# The density of states near the Fermi level and defect formation energy of point defects in crystals that contain barium

The table below lists the density of states near the Fermi level and defect formation energy of 8 point defects in crystals that contain barium, calculated with PBE in VASP.

```
crystal,crystal structure,defect,DOS within 0.4 eV of the Fermi level (states/eV per atom),defect formation energy (eV)
Ba2CuTeO2,P4/mmm,"Te vacancy, cell of 23 atoms",0.16,1.3
BaMg4Si3,P4/mmm,"Mg interstitial, cell of 33 atoms",0.22,1.1
BaCd2Sb2,P-3m1,"Ba vacancy, cell of 29 atoms",0.28,3.7
BaAg2As2,I4/mmm,"Ag-on-As antisite, cell of 25 atoms",0.30,0.3
Ba2Hg3Pd7O14,C2/m,"Hg interstitial, cell of 27 atoms",0.31,2.3
BaSrNb2O6,P4/mmm,"O vacancy (4-fold site), cell of 29 atoms",0.33,6.3
Ba3Ti2TaO9,P4/mmm,"O vacancy (site 4 of 4), cell of 29 atoms",0.33,5.8
Ba3C,P6_3/mcm,"H interstitial, cell of 25 atoms",0.88,-0.8
```

The defect formation energy ranges from −0.8 eV for the H interstitial in Ba3C to 6.3 eV for the O vacancy in BaSrNb2O6. Here the defect formation energy varies without clear regard to the density of states near the Fermi level.

All defects are treated as neutral, with energies given for atoms exchanged with the pure elements.